Band gap, density and volume per atom of crystals that contain calcium

The following table contains calculated values of the band gap, density and volume per atom for 13 crystals that contain calcium. The calculations were carried out in VASP with LDA.

| crystal | band gap (eV) | density (g/cm³) | volume per atom (Å³) |
|---|---|---|---|
| CaCo2O4 (Pnma) | 0.3 | 5.925 | 8.9 |
| SrCaRu2O6 (I-42m) | 0.0 | 6.269 | 11.3 |
| BaCaTi2O6 (I-42m) | 2.0 | 5.265 | 11.6 |
| BaCaTi2O6 (P4/mmm) | 1.8 | 5.242 | 11.7 |
| BaCaTi2O6 (Amm2) | 2.0 | 5.201 | 11.8 |
| BaCa2Sn3O9 (P4/mmm) | 1.6 | 6.061 | 13.1 |
| Ca2TaSbO6 (I4/m) | 1.4 | 6.047 | 13.2 |
| CaCu2Si2 (I4/mmm) | 0.0 | 4.835 | 15.3 |
| CaMoS2Cl (I-4m2) | 0.0 | 3.437 | 22.8 |
| CaMoSe2Cl (I-4m2) | 0.0 | 4.349 | 25.2 |
| Rb2CaCdCl6 (P4/mmm) | 3.7 | 3.251 | 27.4 |
| RbCaCl3 (cubic perovskite) | 4.8 | 2.704 | 28.5 |
| Ca4GeBr4 (P-43m) | 0.3 | 3.096 | 32.9 |

A higher density tends to go with a smaller volume per atom in this table. This does not hold for BaCa2Sn3O9 and BaCaTi2O6 (I-42m). The density of BaCa2Sn3O9 is higher (6.061 g/cm³ against 5.265 g/cm³), but its volume per atom is larger (13.1 Å³ against 11.6 Å³). A larger volume per atom would by itself give BaCa2Sn3O9 the lower density. The mean atomic mass of BaCa2Sn3O9, 48 u, is however sufficiently above that of BaCaTi2O6 (I-42m), 37 u, that BaCa2Sn3O9 is the denser crystal, as follows from density being mean atomic mass divided by volume per atom.